### Ionisation energy, electron affinity and minimum direct gap for a set of films with (010) faces

I ran HSE06@PBE calculations in GPAW for 9 films with (010) faces. The table gives the resulting ionisation energy, electron affinity and minimum direct gap for each of them. Before these calculations, I relaxed the crystal structures with a different method, PBEsol.

```
crystal,crystal structure,film,ionisation energy (eV),electron affinity (eV),minimum direct gap (eV)
PbF2(010),Pnma,3.9 Å,7.866,1.98,5.9
MgZnO2(010),Pmc2_1,5.6 Å,6.922,3.09,3.8
KCSN(010),Pbcm,9.9 Å,6.656,1.32,5.3
Si3GeCl(010),–,"13 Å, H-capped, Cl at the surface",6.035,4.95,1.2
GaInAsP(010),Cm,8.1 Å,5.485,3.73,2.0
Pb2Bi2Te5(010),Cm,12.7 Å,5.124,3.75,1.4
Cs2RbKS6(010),Cm,7.6 Å,5.034,2.28,2.8
Ge2SnTe3(010),Cm,4.2 Å,4.494,3.64,1.1
BaSnS2(010),–,"12 Å, Ba at the surface",4.112,1.68,2.5
```

On the whole, minimum direct gap falls as electron affinity rises in this table, though not in every case. There are exceptions, such as MgZnO2(010) and BaSnS2(010): MgZnO2(010) has the larger electron affinity (3.09 eV against 1.68 eV), yet its minimum direct gap is larger (3.8 eV against 2.5 eV).